**Young's modulus, elastic constant C33 and mean nearest-neighbour distance of crystals of space group I4/mmm**

The table lists the Young's modulus, elastic constant C33 and mean nearest-neighbour distance of 11 crystals of space group I4/mmm, as calculated with PBEsol in VASP. Mean atomic masses are obtained from the formulas alone and were not calculated.

```json
[
  {"crystal": "C", "Young's modulus (GPa)": 950.36, "mean atomic mass (u)": 12.01, "C33 (GPa)": 1220, "mean nearest-neighbour distance (Å)": 1.5172},
  {"crystal": "TiTa2W2C5", "Young's modulus (GPa)": 521.46, "mean atomic mass (u)": 83.75, "C33 (GPa)": 744, "mean nearest-neighbour distance (Å)": 2.1430},
  {"crystal": "Rb2NiO2", "Young's modulus (GPa)": 33.71, "mean atomic mass (u)": 52.33, "C33 (GPa)": 69, "mean nearest-neighbour distance (Å)": 2.1501},
  {"crystal": "Hf2TiN3", "Young's modulus (GPa)": 432.10, "mean atomic mass (u)": 74.48, "C33 (GPa)": 582, "mean nearest-neighbour distance (Å)": 2.1671},
  {"crystal": "Al2Fe", "Young's modulus (GPa)": 279.18, "mean atomic mass (u)": 36.60, "C33 (GPa)": 218, "mean nearest-neighbour distance (Å)": 2.4670},
  {"crystal": "Mg3Zn2Se5", "Young's modulus (GPa)": 108.30, "mean atomic mass (u)": 59.85, "C33 (GPa)": 130, "mean nearest-neighbour distance (Å)": 2.6739},
  {"crystal": "SrPd2Ge2", "Young's modulus (GPa)": 89.88, "mean atomic mass (u)": 89.14, "C33 (GPa)": 120, "mean nearest-neighbour distance (Å)": 2.6766},
  {"crystal": "Nb2W3", "Young's modulus (GPa)": 292.09, "mean atomic mass (u)": 147.47, "C33 (GPa)": 435, "mean nearest-neighbour distance (Å)": 2.7546},
  {"crystal": "GaAu2", "Young's modulus (GPa)": 27.14, "mean atomic mass (u)": 154.55, "C33 (GPa)": 173, "mean nearest-neighbour distance (Å)": 2.7627},
  {"crystal": "Hf2Cu", "Young's modulus (GPa)": 157.90, "mean atomic mass (u)": 140.18, "C33 (GPa)": 176, "mean nearest-neighbour distance (Å)": 2.8019},
  {"crystal": "ZnPb2TeSe2", "Young's modulus (GPa)": 53.74, "mean atomic mass (u)": 127.55, "C33 (GPa)": 115, "mean nearest-neighbour distance (Å)": 2.8046}
]
```

The Young's modulus ranges from 27.14 GPa for GaAu2 to 950.36 GPa for C. Where the elastic constant C33 is higher, the Young's modulus is, as a rule, higher too. Against this trend, the Young's modulus of GaAu2 (27.14 GPa) is lower than that of SrPd2Ge2 (89.88 GPa), even though the elastic constant C33 of GaAu2 (173 GPa) is higher than that of SrPd2Ge2 (120 GPa).